The following 16 crystals of four elements are listed with their maximum atomic spin moment and mean nearest-neighbour distance, as calculated with PBE in the program GPAW.

| crystal | max. spin moment of an atom (μB) | mean nearest-neighbour distance (Å) |
|---|---|---|
| SrCeNiO4 (I4mm) | 0.6 | 2.062 |
| TaVTe4Se4 (P2) | 0.5 | 2.703 |
| Sr2NbVO6 (P4/mmm) | 1.5 | 2.151 |
| CoNiCl2F2 (Cmmm) | 2.5 | 2.182 |
| HfVAsP (Imm2) | 0.6 | 2.533 |
| Mn2GaAg4Sn (R-3m) | 3.8 | 2.759 |
| SrCoSO (Pmmm) | 1.8 | 2.253 |
| HfMn6Ge2Sn4 (P6/mmm) | 2.2 | 2.624 |
| LaCeTeO2 (I4mm) | 0.9 | 2.603 |
| Mn6AlBSb (P-6) | 2.5 | 2.300 |
| Co4NiPtRu2 (P2/m) | 1.8 | 2.546 |
| Sr2RuSnO6 (I4/m) | 1.4 | 2.130 |
| Rb4CuPBr3 (P-6m2) | 0.0 | 3.141 |
| TiCrCN (Pmmm) | 2.2 | 2.089 |
| K2FeAgF6 (Fm-3m) | 4.1 | 2.238 |
| NiH2SeO5 (C2/c) | 1.6 | 1.494 |

There is no obvious connection here between the maximum atomic spin moment and the mean nearest-neighbour distance. Of the crystals in the table, K2FeAgF6 has the largest maximum atomic spin moment at 4.1 μB, and Rb4CuPBr3 has the smallest, at 0.0 μB. A mean maximum atomic spin moment of 2.8 μB is found for the 3 crystals that contain manganese, against 1.5 μB for all other entries.